The table lists change in volume per atom and density of states near the Fermi level for 7 point defects in crystals that contain yttrium. We compute all values with r2SCAN+SOC in the unnamed plane-wave code.

```
crystal  crystal structure                      defect  change in volume (%)  DOS within 0.4 eV of the Fermi level (states/eV per atom)
Y8C3N                 R-3m                    12.5% Hf                  -4.3                                                        0.7
Y5Si3             P6_3/mcm  La-doped, cell of 32 atoms                   1.2                                                        0.6
YAl2           cubic Laves  Zr-doped, cell of 24 atoms                  -1.8                                                        0.4
YSi2              I4_1/amd  As-doped, cell of 30 atoms                   1.2                                                        0.4
YC2                 I4/mmm   B-doped, cell of 24 atoms                   1.1                                                        0.2
Y2BiO2              I4/mmm                       25% S                  10.6                                                        0.2
YB4                 P4/mbm  Al-doped, cell of 40 atoms                   4.2                                                        0.1
```

We see a general tendency for a larger change in volume per atom to go with a lower density of states near the Fermi level. Not every pair follows the pattern. For La-doped Y5Si3 and Zr-doped YAl2, the changes in volume per atom are 1.2 % and -1.8 %, so La-doped Y5Si3 has the larger change in volume per atom, yet the densities of states near the Fermi level are 0.6 states/eV per atom and 0.4 states/eV per atom, and the density of states near the Fermi level of La-doped Y5Si3 is the higher one. Among these crystals, Y2BiO2 with 25% S shows the largest change in volume per atom (10.6 %), while Y8C3N with 12.5% Hf shows the smallest (-4.3 %).